For each of 14 films with (001) faces, the file records the electron affinity, band gap and ionisation energy as calculated with HSE06@PBE using GPAW 26.7.0. Before these calculations, all geometries had been optimised using PBEsol.

```
crystal       crystal structure                    film  electron affinity (eV)  band gap (eV)  ionisation energy (eV)
Ta2ZnO6(001)                 C2                  11.7 Å                    1.74          5.611                   7.349
BaSe(001)             rock salt                  13.1 Å                    2.11          2.721                   4.828
AgAsO2(001)                  C2                   6.3 Å                    2.53          3.532                   6.060
MoPbO4(001)              I4_1/a                   9.0 Å                    3.87          3.763                   7.638
ZnO(001)              rock salt                   6.4 Å                    3.99          2.474                   6.462
SnF2(001)              P4_12_12                   6.2 Å                    2.59          4.000                   6.593
LiCl(001)             rock salt                   7.7 Å                    0.97          7.012                   7.985
LiAgF4(001)              P2_1/c                   4.0 Å                    6.21          3.752                   9.961
LiBr(001)             rock salt                   8.1 Å                    1.36          6.008                   7.365
Ba2SnO4(001)             I4/mmm                  13.3 Å                    1.07          3.940                   5.005
PbSe(001)                     –  9 Å, Pb at the surface                    3.50          1.132                   4.636
KI(001)               rock salt                  17.5 Å                    1.43          4.937                   6.364
BaZrS3(001)                Pnma                  13.9 Å                    4.27          2.093                   6.359
CaO(001)              rock salt                   7.2 Å                    1.06          4.249                   5.306
```

Crystals with a larger band gap generally have a smaller electron affinity, although the pattern is not without exceptions. LiAgF4(001) and PbSe(001) go against this tendency. The band gap of LiAgF4(001) is larger (3.752 eV compared with 1.132 eV), but its electron affinity, at 6.21 eV, is larger than the 3.50 eV of PbSe(001). Ta2ZnO6(001) and Ba2SnO4(001) also run against the trend. At 5.611 eV, the band gap of Ta2ZnO6(001) is larger than that of Ba2SnO4(001), which is 3.940 eV. Even so, Ta2ZnO6(001) has the larger electron affinity: 1.74 eV, compared with 1.07 eV for Ba2SnO4(001). Although their band gap is almost identical, 3.763 eV for MoPbO4(001) and 3.752 eV for LiAgF4(001), the two differ markedly in electron affinity: 3.87 eV against 6.21 eV. The mean band gap is 5.591 eV for the 3 crystals that contain lithium and 3.496 eV for those that do not.